### Notes on point defects in crystals that contain palladium: defect formation energy and maximum shift of a host atom

This table gives the defect formation energy and maximum shift of a host atom of 12 point defects in crystals that contain palladium. The values are results of calculations with PBEsol in Quantum ESPRESSO.

| crystal | crystal structure | defect | defect formation energy (eV) | max. shift of a host atom (Å) |
|---|---|---|---|---|
| BaPd2As2 | P4/mmm | Ba vacancy, cell of 29 atoms | 4.04 | 0.077 |
| K2PdCl4 | P4/mmm | Cl vacancy, cell of 27 atoms | 2.50 | 0.213 |
| ZrPd3 | Cu3Au type | Pd vacancy, cell of 31 atoms | 2.46 | 0.062 |
| PdPtSi | I-4m2 | Si-on-Pd antisite, cell of 24 atoms | 1.88 | 0.050 |
| PdPt | R-3m | Pt vacancy, cell of 31 atoms | 1.51 | 0.066 |
| Pd | fcc | N interstitial, cell of 28 atoms | 1.34 | 0.058 |
| BaPd2 | cubic Laves | N interstitial, cell of 25 atoms | 1.12 | 0.223 |
| PdTe | NiAs type | Pd interstitial, cell of 33 atoms | 0.69 | 0.191 |
| InPd2Sb | P4/mmm | Pd-on-In antisite, cell of 32 atoms | 0.13 | 0.168 |
| Li2CdPd | Heusler | Pd-on-Cd antisite, cell of 32 atoms | -0.13 | 0.116 |
| Zr4Pd2O | Fd-3m | H interstitial, cell of 29 atoms | -0.49 | 0.048 |
| TiPd3 | Cu3Au type | O interstitial, cell of 33 atoms | -0.66 | 0.243 |

In this table, the defect formation energy and the maximum shift of a host atom show no clear relation. Compare the Cl vacancy in K2PdCl4 and the Pd vacancy in ZrPd3. Their defect formation energy is nearly the same, 2.50 eV and 2.46 eV. Their maximum shift of a host atom, however, differs clearly: 0.213 Å and 0.062 Å.